Point defects in crystals that contain scandium: maximum shift of a host atom, maximum gap near the Fermi level and outward shift of the neighbours

In this section I turn to 7 point defects in crystals that contain scandium. Their maximum shift of a host atom, maximum gap near the Fermi level and outward shift of the neighbours, as listed below, come from calculations with PBE that I carried out in the unnamed plane-wave code.

| crystal | crystal structure | defect | max. shift of a host atom (Å) | max. gap near the Fermi level (eV) | mean outward shift of neighbours (Å) |
|---|---|---|---|---|---|
| YSc2In3N6 | Cm | Y-on-Sc antisite (site 1 of 2), cell of 24 atoms | 0.07 | 1.5 | 0.067 |
| Sc3InN4 | Pmm2 | In-on-Sc antisite (site 2 of 3), cell of 32 atoms | 0.11 | 1.4 | 0.056 |
| ScAl3Ga2N6 | C2/m | Ga vacancy, cell of 35 atoms | 0.12 | 3.0 | 0.109 |
| ScAl3O6 | R3 | Sc-on-Al antisite (site 1 of 3), cell of 40 atoms | 0.15 | 4.9 | 0.118 |
| ScAl3C3 | P6_3/mmc | Sc vacancy, cell of 55 atoms | 0.31 | 0.2 | 0.097 |
| ScAlMgO4 | R3m | Al vacancy, cell of 27 atoms | 0.48 | 3.8 | 0.204 |
| ScAgO2 | P6_3/mmc | O vacancy, cell of 31 atoms | 0.52 | 1.4 | −0.097 |

The maximum gap near the Fermi level ranges from 0.2 eV for the Sc vacancy in ScAl3C3 to 4.9 eV for the Sc-on-Al antisite in ScAl3O6. A larger outward shift of the neighbours goes, in most cases, with a larger maximum gap near the Fermi level. Consider the Sc vacancy in ScAl3C3 and the In-on-Sc antisite in Sc3InN4. The outward shift of the neighbours is 0.097 Å for the Sc vacancy in ScAl3C3 and 0.056 Å for the In-on-Sc antisite in Sc3InN4, so the Sc vacancy in ScAl3C3 has the larger outward shift of the neighbours. Its maximum gap near the Fermi level, however, is smaller: 0.2 eV, as against 1.4 eV. The mean maximum gap near the Fermi level is 3.4 eV for the 3 crystals that contain oxygen and 1.5 eV for all the others.